We calculated the densities of states near the Fermi level of 13 crystals that contain tellurium. The method was LDA. The calculations ran in SIESTA 5.4.2. The crystal structures were relaxed beforehand with rev-vdW-DF2. Unlike the other values, the mean atomic mass is fixed by the formula.

```
crystal     structure  mean atomic mass (u)  DOS within 0.2 eV of the Fermi level (states/eV per atom)
Nb2Te2SeS        P3m1                 92.01                                                      1.157
Sc2GeTe2S2        R3m                 68.84                                                      0.823
ReSnTe3Se        P3m1                127.78                                                      0.667
MgGe2SnTe5       P3m1                102.92                                                      0.623
NbWTe4          P-6m2                131.19                                                      0.579
TaMoTe2SeS       P3m1                107.19                                                      0.576
Sn2Te3Se         P3m1                116.53                                                      0.564
NbWTe2Se2        P3m1                114.98                                                      0.557
ZrMoTe2SeS       P3m1                 92.23                                                      0.528
ZnGe2SnTe5       P3m1                107.48                                                      0.527
TiMoSnTe6          Cm                114.24                                                      0.511
WSnTe3Se         P3m1                127.39                                                      0.367
B2TeC             R3m                 40.31                                                      0.202
```

Nb2Te2SeS has the highest density of states near the Fermi level, with 1.157 states/eV per atom. B2TeC has the lowest, with 0.202 states/eV per atom. For these crystals, knowing the mean atomic mass does not help to guess the density of states near the Fermi level. Whether all of these crystals can be made is not answered by such calculations. Some of them have only been studied on paper.